**Degrees of spin polarisation near the Fermi level in a set of crystals of space group P4mm that contain oxygen**

In the following table I have gathered the degrees of spin polarisation near the Fermi level of 9 crystals of space group P4mm that contain oxygen, which were obtained from PBE calculations carried out in VASP. The mean atomic mass in the table is not a result of the calculations, since it follows directly from the chemical formula.

```
crystal     degree of spin polarisation (%)  mean atomic mass (u)
SrYCuAgO5                                 7                 47.55
MnIrBi2O6                                24                 76.11
KTi2TaO6                                 69                 41.18
BaYCuAgO5                                 8                 53.07
Mg2ZnCuO4                                47                 30.19
BaZrRuPbO6                               81                 63.28
CaYCuAgO5                                 3                 42.27
InNiO3                                   20                 44.30
Fe2SeI2O                                 35                 76.74
```

At 81 %, the degree of spin polarisation near the Fermi level of BaZrRuPbO6 is the highest in the table, whereas CaYCuAgO5 has the lowest degree of spin polarisation near the Fermi level, with 3 %. For these crystals, the degree of spin polarisation near the Fermi level and the mean atomic mass vary without any clear connection to each other.

The mean degree of spin polarisation near the Fermi level of the other crystals is 46 %, while the 3 that contain yttrium reach a mean of 6 %. The series CaYCuAgO5 3 %, SrYCuAgO5 7 %, BaYCuAgO5 8 % shows a steady rise in degree of spin polarisation near the Fermi level as one element is replaced by the next one down its group.